Below, the elastic constant C13, longitudinal speed of sound and Young's modulus are listed for 19 crystals that contain zinc. These values were obtained from calculations with MACE-MPA-0 in MACE 0.3.16.

| crystal | structure | C13 (GPa) | longitudinal speed of sound (km/s) | Young's modulus (GPa) |
|---|---|---|---|---|
| MnZn2Al2Ni3 | P4/mmm | 125.86 | 5.16 | 118 |
| ZnCo4Ge3 | R3 | 103.61 | 5.60 | 207 |
| Mg4ZnO5 | I4/mmm | 102.44 | 8.35 | 248 |
| MgZn4CuO6 | P3m1 | 95.24 | 5.89 | 94 |
| MgZn5O6 | P3m1 | 92.39 | 6.07 | 112 |
| Zn3Cu2O5 | R3m | 90.95 | 5.41 | 72 |
| Zn4CdO5 | R3m | 80.58 | 5.31 | 92 |
| Zn3CdO4 | R3m | 79.63 | 5.21 | 88 |
| Zn5Cd2O7 | R3m | 79.34 | 5.15 | 86 |
| ZrZn2Ga | P4/mmm | 73.35 | 5.45 | 180 |
| MgHfZnSiO6 | R3 | 66.89 | 6.16 | 180 |
| MgZn4S5 | I-4m2 | 57.35 | 5.42 | 73 |
| ZrZnCu2Se4 | I-42m | 49.05 | 3.63 | 27 |
| ZnBeS2 | P3m1 | 42.70 | 6.30 | 101 |
| Mg2ZnS3 | P3m1 | 37.51 | 5.84 | 59 |
| ZnHg2S3 | P3m1 | 35.82 | 3.47 | 48 |
| SrHfZn2 | P4/mmm | 33.04 | 3.57 | 79 |
| ZnAlSbSe | R3m | 28.64 | 4.17 | 58 |
| ZnBeTe2 | P3m1 | 26.78 | 4.16 | 68 |

A tendency can be seen for the longitudinal speed of sound to be higher where the Young's modulus is higher. An exception is seen with MnZn2Al2Ni3 and Mg2ZnS3: MnZn2Al2Ni3 has the higher Young's modulus (118 GPa against 59 GPa), yet its longitudinal speed of sound (5.16 km/s) is lower than that of Mg2ZnS3 (5.84 km/s). The highest Young's modulus in the table is found for Mg4ZnO5 (248 GPa), and the lowest for ZrZnCu2Se4 (27 GPa).